## Table of calculated band gaps: crystals that contain tin

The table lists the band gaps of 9 crystals that contain tin, calculated with PBE in FLEUR. A relaxation with PBEsol precedes these calculations and supplies the crystal structures. The formula alone fixes the mean atomic mass, so this column is not a calculated result.

| crystal | structure | mean atomic mass (u) | band gap (eV) |
|---|---|---|---|
| Sr2ZrSnO6 | P4/mmm | 48 | 3.802 |
| Ba2SrSn3O9 | P4/mmm | 57 | 1.062 |
| Zr2SnPbO6 | P4/mmm | 60 | 2.060 |
| HfTiSnPbO6 | F-43m | 65 | 2.113 |
| CdSnPbCl6 | P312 | 72 | 1.769 |
| CuSn2 | fluorite | 100 | 0.000 |
| AlAuSn2 | P-3m1 | 115 | 0.000 |
| Ni3Au3Sn2 | Pmm2 | 126 | 0.000 |
| AgAu2Sn3 | P-3m1 | 143 | 0.000 |

Among the 4 crystals that contain oxygen, the mean band gap is 2.259 eV, against 0.354 eV for all other entries. A higher mean atomic mass tends to go with a smaller band gap in this table. HfTiSnPbO6 departs from this tendency: its mean atomic mass is higher than that of Ba2SrSn3O9 (65 u against 57 u), yet its band gap is larger (2.113 eV against 1.062 eV).